Calculated band gap and maximum atomic spin moment of sheets that contain nickel

We calculated the band gap and maximum atomic spin moment of 16 sheets that contain nickel. The method was rev-vdW-DF2, and the runs were done in VASP 6.6.1.

| crystal | form | band gap (eV) | max. spin moment of an atom (μB) |
|---|---|---|---|
| Ni2SbPS6 | single layer | 0.00 | 0.583 |
| NiSnP2Se6 | 2 layers | 0.00 | 1.012 |
| CoNiI4 | single layer | 0.00 | 1.145 |
| NiI2 | 3 layers | 0.00 | 1.202 |
| NiSnBr6 | single layer | 1.13 | 1.339 |
| NiCl2 | 3 layers | 0.87 | 1.423 |
| Ni3BrCl5 | single layer | 0.77 | 1.424 |
| V2NiO6 | single layer | 0.92 | 1.463 |
| NiSnCl2O2 | 2 layers | 0.00 | 1.527 |
| NiPO3 | 2 layers | 0.67 | 1.547 |
| NiCl2O8 | 2 layers | 1.45 | 1.584 |
| NiH2O2 | 4 layers | 0.83 | 1.587 |
| FeNi2Br6 | single layer | 0.00 | 3.493 |
| FeNiCl4 | 2 layers | 0.00 | 3.544 |
| MnNiP2S6 | 2 layers | 0.00 | 4.241 |
| MnNi2Cl6 | single layer | 0.51 | 4.412 |

Sorting by maximum atomic spin moment does not sort the band gap. The two look unrelated in this set of crystals. MnNi2Cl6 has the largest maximum atomic spin moment here, 4.412 μB. Ni2SbPS6 has the smallest, 0.583 μB.